For this exercise we took 9 films that contain nitrogen and calculated their ionisation energy and mean nearest-neighbour distance with PBEsol, using GPAW. The results are in the table.

| crystal | crystal structure | film | ionisation energy (eV) | mean nearest-neighbour distance (Å) |
|---|---|---|---|---|
| AlBN2(11-20) | P3m1 | 7.1 Å | 5.012 | 1.59 |
| Al2PN(11-20) | P3m1 | 5.2 Å | 5.394 | 1.97 |
| TaWN2(11-20) | P3m1 | 6.1 Å | 3.960 | 1.97 |
| InAlN2(010) | Pna2_1 | 13.3 Å | 5.633 | 1.93 |
| CdGeN2(11-20) | P3m1 | 8.2 Å | 5.062 | 1.92 |
| Ge2N2O(110) | Cmc2_1 | 4.9 Å | 6.654 | 1.78 |
| Al3AsPN(11-20) | P3m1 | 3.7 Å | 5.586 | 2.10 |
| MgSnN2(11-20) | R3m | 3.4 Å | 5.424 | 1.95 |
| ZrSiN2F2(010) | Fdd2 | 7.4 Å | 5.939 | 1.75 |

In this set of crystals, the ionisation energy told us little about the mean nearest-neighbour distance. We saw no clear pattern between them. Two crystals with nearly equal ionisation energy were AlBN2(11-20) and CdGeN2(11-20) (5.012 eV and 5.062 eV). Even so, the mean nearest-neighbour distance of AlBN2(11-20) was 1.59 Å and that of CdGeN2(11-20) was 1.92 Å. Of all the crystals, Al3AsPN(11-20) had the largest mean nearest-neighbour distance (2.10 Å), while AlBN2(11-20) had the smallest (1.59 Å).